# Crystals of space group C2/m: calculated densities of states near the Fermi level

This table gives the densities of states near the Fermi level of 12 crystals of space group C2/m, as obtained from r2SCAN calculations carried out in VASP 6.6.1. All structures were taken from an earlier relaxation with PBEsol. No calculation is needed for the mean atomic mass, which follows from the formula.

| crystal | DOS within 0.2 eV of the Fermi level (states/eV per atom) | mean atomic mass (u) |
|---|---|---|
| Ta2Co3RhRu2 | 0.86 | 105.47 |
| W3Mo4 | 0.51 | 133.62 |
| Nb3W4 | 0.47 | 144.87 |
| Pd4SiGe | 0.45 | 87.73 |
| ZrHfCo4Si4 | 0.43 | 61.78 |
| Ta2V2CN3 | 0.42 | 64.73 |
| Ni4SiGe | 0.36 | 55.91 |
| In2Te | 0.34 | 119.08 |
| TaTe2 | 0.34 | 145.38 |
| MgCd2 | 0.26 | 83.04 |
| Pt4SiGe | 0.24 | 146.84 |
| MoP2 | 0.20 | 52.63 |

At the two ends of the range in density of states near the Fermi level are Ta2Co3RhRu2, with 0.86 states/eV per atom, and MoP2, with 0.20 states/eV per atom. The density of states near the Fermi level does not follow the mean atomic mass in any obvious way here.